For 9 crystals that contain aluminium, the following table gives the mean nearest-neighbour distance and shear modulus. All values were calculated with PET-OMat-S, using UPET.

```
crystal      structure  mean nearest-neighbour distance (Å)  shear modulus (GPa)
CsKNaAlH6        F-43m                                2.097                   17
Al7Sb2As2P3         P1                                2.448                   38
AlGa4InAs6          Cm                                2.499                   35
Al5NiPt            R3m                                2.619                   33
AlGa8InSb10         Pm                                2.696                   27
Li2Al             Cmcm                                2.699                   26
AlMo              Cmmm                                2.700                   74
Li2AlAg        Heusler                                2.717                   16
Al10NiW           P312                                2.739                   49
```

In this table, mean nearest-neighbour distance and shear modulus show no clear relation to each other.